# Computed density of states near the Fermi level and degree of spin polarisation near the Fermi level of crystals that contain manganese

Below are density of states near the Fermi level and degree of spin polarisation near the Fermi level of 10 crystals that contain manganese. They come from PBEsol calculations run in GPAW.

```
crystal,structure,DOS within 0.2 eV of the Fermi level (states/eV per atom),degree of spin polarisation (%)
Mn2Ni5Pt,Cmmm,1.1,14
MnAl2Pt4Ru,R-3m,0.8,15
Mn2FeNi3,P4mm,1.4,17
Mn3Al2Co3,P-4m2,1.2,26
MnInNiPt,F-43m,0.6,29
Mn3InC,Pm-3m,0.8,36
Ti2MnFeO6,R3,0.6,57
MnCdFePb,P4mm,0.9,62
La2MnN2Cl2,I4/mmm,0.3,78
Mg4MnN4,P-43m,0.2,100
```

The highest degree of spin polarisation near the Fermi level belongs to Mg4MnN4. The lowest belongs to Mn2Ni5Pt. On the whole, the degree of spin polarisation near the Fermi level drops as the density of states near the Fermi level rises. MnCdFePb and MnInNiPt go against the tendency. The density of states near the Fermi level is higher for MnCdFePb, at 0.9 states/eV per atom against 0.6 states/eV per atom. Its degree of spin polarisation near the Fermi level is still higher, at 62 % against 29 %. The mean degree of spin polarisation near the Fermi level is 19 % among the 3 crystals that contain platinum. It is 54 % among the others.